**A survey of crystals of space group C222_1 by calculated longitudinal speed of sound, formation energy, transverse speed of sound and band gap**

In what follows, 6 crystals of space group C222_1 are compared by their longitudinal speed of sound, formation energy, transverse speed of sound and band gap, all calculated with PBEsol in the unnamed plane-wave code.

```
crystal     longitudinal speed of sound (km/s)  formation energy (eV/atom)  transverse speed of sound (km/s)  band gap (eV)
AlPO4                                     4.72                     -2.6846                               3.6            5.5
NaLiAl2O4                                 7.32                     -2.6526                               4.0            4.1
NaLiAl2S4                                 5.05                     -1.2182                               2.5            3.4
NaLiAl2Se4                                3.42                     -0.9903                               1.6            2.5
AlGa2AsN2                                 6.53                     -0.4204                               3.6            0.9
AlGa2Sb3                                  4.27                     -0.1196                               2.4            0.4
```

The formation energy ranges from -2.6846 eV/atom for AlPO4 to -0.1196 eV/atom for AlGa2Sb3. Sorted by band gap, the crystals stand in exactly the reverse of their order by formation energy, without exception. Going down the group in the series NaLiAl2O4 -2.6526 eV/atom, NaLiAl2S4 -1.2182 eV/atom, NaLiAl2Se4 -0.9903 eV/atom, the formation energy increases throughout.